**Computed effective electron mass and effective hole mass for a set of crystals that contain selenium**

For 11 crystals that contain selenium, the effective electron mass and effective hole mass were calculated with EV93 in VASP. The values are given below. Geometries: relaxed earlier with r2SCAN. The mean atomic mass requires no calculation beyond the formula.

| crystal | structure | electron mass (mₑ) | mean atomic mass (u) | hole mass (mₑ) |
|---|---|---|---|---|
| Li2GeSe3 | Imm2 | 0.4 | 53.90 | 1.0 |
| Zn2CdHgSe4 | R3m | 0.1 | 94.96 | 0.3 |
| Al2GeSe | I-42d | 0.4 | 51.39 | 0.6 |
| WSeO6 | R-3 | 0.9 | 44.85 | 2.5 |
| Cd4HgTe3Se2 | R3m | 0.1 | 119.10 | 0.2 |
| LiTaSe3 | R3c | 0.5 | 84.96 | 0.5 |
| Sr2Au2SeSF2 | P4mm | 0.4 | 89.78 | 0.8 |
| ZnCd4Te3Se2 | R3m | 0.1 | 105.58 | 0.3 |
| SeO3 | R-3c | 0.5 | 31.74 | 2.5 |
| CdHg2SeS2 | Cmc2_1 | 0.1 | 109.45 | 0.2 |
| MgGa2Se4 | I-42m | 0.2 | 68.52 | 0.7 |

Averaged over the 4 crystals that contain cadmium, the effective hole mass is 0.2 mₑ. Over the remaining crystals it is 1.2 mₑ. As a rule, the effective hole mass falls as the mean atomic mass rises in this table. Sr2Au2SeSF2 and Al2GeSe run against this. Sr2Au2SeSF2 has the higher mean atomic mass (89.78 u against 51.39 u), but its effective hole mass, 0.8 mₑ, is larger than the 0.6 mₑ of Al2GeSe.

Calculations of this kind do not show whether all of these crystals can be made. Some of them exist only on paper.